**Work function and density of states near the Fermi level of films that contain tungsten**

For 18 films that contain tungsten, the work function and density of states near the Fermi level were calculated with r2SCAN+rVV10 in VASP, and the results are collected in the table. The geometries come from an earlier relaxation with r2SCAN.

| crystal | crystal structure | film | work function (eV) | DOS within 0.2 eV of the Fermi level (states/eV per atom) |
|---|---|---|---|---|
| NbW(010) | Cmme | 6.8 Å | 4.8 | 0.93 |
| VWSi4(010) | Cmmm | 11.7 Å | 4.5 | 0.54 |
| Ta2W2Mo(010) | Cm | 4.5 Å | 4.7 | 1.18 |
| TaW(010) | Cmme | 11.5 Å | 5.0 | 0.78 |
| WSi2(110) | I4/mmm | 9.1 Å | 4.4 | 0.43 |
| TaW6(10-10) | R-3 | 10.3 Å | 4.7 | 0.64 |
| CoWP(001) | Pnma | 13.4 Å | 4.4 | 0.60 |
| WMo2(0001) | CdI2 type | 13.6 Å | 4.2 | 0.79 |
| RuWO4(100) | Cmmm | 10.2 Å | 5.8 | 0.60 |
| TaWMo(100) | Fmm2 | 7.9 Å | 4.2 | 0.94 |
| WMo(110) | CsCl type | 17.8 Å | 4.7 | 0.58 |
| WGe2(100) | I4/mmm | 6.6 Å | 5.0 | 0.73 |
| WMoSi3Ge(010) | Amm2 | 6.8 Å | 4.4 | 0.69 |
| TaWSi(010) | Ima2 | 12.0 Å | 4.0 | 0.65 |
| NbWSi2Ge2(100) | C2/m | 16.3 Å | 4.4 | 0.42 |
| WP(001) | Pnma | 12.5 Å | 5.0 | 0.49 |
| WAs(110) | I4_1md | 7.1 Å | 4.6 | 0.50 |
| HfWO4(010) | Cmmm | 13.9 Å | 3.3 | 0.58 |

Among these crystals, the density of states near the Fermi level is highest for Ta2W2Mo(010) and lowest for NbWSi2Ge2(100), at 1.18 states/eV per atom and 0.42 states/eV per atom respectively. There is no obvious connection here between the density of states near the Fermi level and the work function. The 5 crystals that contain tantalum have a mean density of states near the Fermi level of 0.84 states/eV per atom, compared with 0.61 states/eV per atom for the others.